**Crystals with the rock-salt structure: mean nearest-neighbour distance, minimum direct gap and maximum zone-centre phonon frequency without LO shift**

For 6 crystals with the rock-salt structure, we calculated the mean nearest-neighbour distance, minimum direct gap and maximum zone-centre phonon frequency without LO shift with LDA in GPAW, and the results are listed in the table. Do not confuse the mean atomic mass with the calculated values. It is taken from the formula.

| crystal | mean atomic mass (u) | mean nearest-neighbour distance (Å) | minimum direct gap (eV) | max. phonon at Γ, no LO shift (cm⁻¹) |
|---|---|---|---|---|
| AlN | 20 | 2.009 | 6.0 | 479 |
| CaSe | 60 | 2.901 | 2.7 | 192 |
| InN | 64 | 2.299 | 1.3 | 285 |
| SrSe | 83 | 3.067 | 2.5 | 144 |
| AgBr | 94 | 2.797 | 2.6 | 98 |
| AgI | 117 | 2.957 | 2.5 | 76 |

In most cases, going to a crystal with a larger mean nearest-neighbour distance brings a lower maximum zone-centre phonon frequency without LO shift. A counterexample is CaSe, which has a larger mean nearest-neighbour distance than AgBr (2.901 Å against 2.797 Å) and still a maximum zone-centre phonon frequency without LO shift that is higher (192 cm⁻¹ against 98 cm⁻¹). Of all the crystals listed, SrSe has the largest mean nearest-neighbour distance (3.067 Å) and AlN the smallest (2.009 Å).